**Formation energy, effective electron mass and band gap of crystals of space group P3m1**

The table below collects the formation energy, effective electron mass and band gap for 12 crystals of space group P3m1, computed with PBE in CP2K 2026.2. Keep in mind that the mean atomic mass is not an output of the calculations, because the formula fixes it.

\begin{tabular}{lrrrr}
\hline
crystal & formation energy (eV/atom) & mean atomic mass (u) & electron mass (mₑ) & band gap (eV) \\
\hline
Al2InSb3 & -0.1559 & 89.0 & 0.04 & 0.431 \\
Ge2SnTe2Se & -0.2130 & 99.7 & 0.30 & 0.493 \\
AlInBN3 & -0.3358 & 32.4 & 0.26 & 0.844 \\
ScAl2Ga3P6 & -0.5845 & 41.2 & 0.70 & 1.190 \\
Zn6TeSe5 & -0.6585 & 76.2 & 0.08 & 0.352 \\
ZnCd7Se8 & -0.6601 & 92.8 & 0.06 & 0.509 \\
YGaP2 & -0.6633 & 55.1 & 0.10 & 0.670 \\
WMoTeO9 & -1.4948 & 45.9 & 0.57 & 1.358 \\
BaSrMnSnO6 & -2.0743 & 49.5 & 1.06 & 1.780 \\
LiYSO & -2.3109 & 36.0 & 0.80 & 2.191 \\
Mg4HfGeO8 & -2.5050 & 34.0 & 0.42 & 3.315 \\
Hf2TiSnO8 & -2.7137 & 54.3 & 1.26 & 3.787 \\
\hline
\end{tabular}

Of all the crystals here, Hf2TiSnO8 gives the largest band gap, 3.787 eV, and Zn6TeSe5 the smallest band gap, 0.352 eV. Broadly, crystals with a larger band gap also have a larger effective electron mass, though not every pair follows this. Not every pair fits. With 0.670 eV, YGaP2 has a larger band gap than Ge2SnTe2Se (0.493 eV), and still its effective electron mass of 0.10 mₑ is smaller than that of Ge2SnTe2Se, 0.30 mₑ. Split the table into the 5 crystals that contain oxygen and the others, and the mean band gap is 2.486 eV for the first group and 0.641 eV for the second.

Whether all of these crystals can be made is not something these calculations show, and some are known only on paper.